Computed elastic constant C33 and Poisson's ratio for crystals that contain scandium

The following table gives calculated elastic constant C33 and Poisson's ratio for 9 crystals that contain scandium. The calculations used SevenNet-0+D3(BJ) and were carried out in SevenNet.

\begin{tabular}{lrrr}
\hline
crystal & structure & C33 (GPa) & Poisson's ratio \\
\hline
ScTaGe2O8 & I-4m2 & 416.5 & 0.33 \\
ScAlInN3 & P3m1 & 376.5 & 0.30 \\
ScIn3O6 & R3 & 197.2 & 0.34 \\
YScN2 & P4/mmm & 336.6 & 0.28 \\
ScIn3O6 & P-3m1 & 208.0 & 0.36 \\
ScTaSi2O8 & I-4m2 & 439.1 & 0.31 \\
Sc2AsPO8 & I-4m2 & 352.8 & 0.31 \\
Sc2Br3F3 & R3 & 22.5 & 0.32 \\
ScGaCu2O4 & P-3m1 & 416.9 & 0.38 \\
\hline
\end{tabular}

The elastic constant C33 spans a range from 22.5 GPa for Sc2Br3F3 up to 439.1 GPa for ScTaSi2O8. In this table, Poisson's ratio and elastic constant C33 show no clear relation to each other.

Keep in mind that these calculations say nothing about whether every crystal listed can actually be made. Some are known only on paper.